## Computed shear modulus, formation energy and maximum zone-centre phonon frequency without LO shift for a set of crystals with the rock-salt structure

In this example, 15 crystals with the rock-salt structure are compared. Their shear modulus, formation energy and maximum zone-centre phonon frequency without LO shift were calculated with r2SCAN, using VASP.

```
crystal,shear modulus (GPa),formation energy (eV/atom),"max. phonon at Γ, no LO shift (cm⁻¹)"
AgBr,10,-0.542,83
NaI,9,-1.605,105
RbCl,8,-2.215,120
SrSe,30,-2.377,136
GeC,129,1.238,158
YAs,57,-1.844,177
SiSn,28,0.442,186
YP,64,-1.888,237
LaS,43,-2.453,258
YS,50,-2.282,292
InC,64,1.341,350
MoC,172,0.098,352
ZrC,172,-1.073,404
TiC,192,-1.045,510
LiH,47,-0.492,616
```

The shear modulus ranges from 8 GPa for RbCl to 192 GPa for TiC. In general, the shear modulus tends to be higher where the maximum zone-centre phonon frequency without LO shift is higher. This is a tendency, not a strict rule. An exception to this tendency is formed by LiH and GeC. The maximum zone-centre phonon frequency without LO shift of LiH is higher (616 cm⁻¹ against 158 cm⁻¹), yet its shear modulus (47 GPa) is lower than that of GeC (129 GPa).